### Density of states near the Fermi level and work function across films with (010) faces, calculated values

Below are the density of states near the Fermi level and work function for 17 films with (010) faces. All values come from r2SCAN calculations that I ran in VASP. Structural relaxation was done separately, with PBEsol, before the calculations reported here.

```
crystal          crystal structure                    film  DOS within 0.2 eV of the Fermi level (states/eV per atom)  work function (eV)
NiPt5Si3(010)                 Amm2                  22.5 Å                                                      0.219                 5.2
CoPtSiGe(010)               Pmc2_1                  18.1 Å                                                      0.289                 4.7
MoSi2C3(010)                  Imm2                   9.6 Å                                                      0.322                 5.3
WMoO4(010)                    Cmmm                  10.5 Å                                                      0.325                 5.1
ZrTiMo2C4(010)                C2/m                   4.6 Å                                                      0.394                 3.9
Zr4CN3(010)                   C2/m                   4.9 Å                                                      0.414                 2.9
Mg2Bi(010)                    Amm2                   7.1 Å                                                      0.420                 3.9
ZrHfTiN3(010)                 Imm2                   4.4 Å                                                      0.482                 2.6
Ta2Nb2CN3(010)                C2/m                   7.5 Å                                                      0.552                 4.2
TiB(010)                      Pnma                   7.6 Å                                                      0.566                 3.9
CoNiB2(010)                   Amm2                   4.3 Å                                                      0.596                 4.8
Zr5HfN6(010)                  C2/m                   4.8 Å                                                      0.638                 3.0
YTaSi2(010)                 Pmc2_1                   5.3 Å                                                      0.769                 3.4
HfTiSi4(010)                  Amm2                   5.4 Å                                                      0.791                 4.6
WMo2(010)                        –  9 Å, Mo at the surface                                                      0.827                 4.7
NbW2Mo(010)                   Cmm2                   6.7 Å                                                      0.898                 4.7
ZrHfCo4Si4(010)               C2/m                   5.5 Å                                                      0.922                 4.5
```

The work function ranges from 2.6 eV for ZrHfTiN3(010) to 5.3 eV for MoSi2C3(010). I see no clear relation between density of states near the Fermi level and work function in this table. Taking only the 4 crystals that contain nitrogen, I get a mean work function of 3.2 eV, compared with 4.5 eV for all other entries.